The table lists the maximum atomic spin moments of 11 crystals of two elements, calculated with LDA (VWN) in FLEUR. Before these calculations, the crystal structures were relaxed with PBEsol. The mean atomic mass column is taken from the formulas rather than computed.

```
crystal  structure  max. spin moment of an atom (μB)  mean atomic mass (u)
CoH      rock salt                             1.150                  30.0
Co3O4        Fd-3m                             2.131                  34.4
MoO2      P4_2/mnm                             0.000                  42.6
FeNi        P4/mmm                             2.468                  57.3
Co2Ni5        Immm                             1.643                  58.8
YCo5        P6/mmm                             1.421                  63.9
MnZn13        C2/m                             1.149                  64.6
Gd2O3        P-3m1                             6.874                  72.5
NiPd        P4/mmm                             0.756                  82.6
CoAg       WC type                             1.730                  83.4
CrSb2         Pnnm                             1.949                  98.5
```

Within this set, maximum atomic spin moment and mean atomic mass appear unrelated. For CoH and MnZn13, the maximum atomic spin moment barely differs (1.150 μB, 1.149 μB), while the mean atomic mass does (30.0 u, 64.6 u).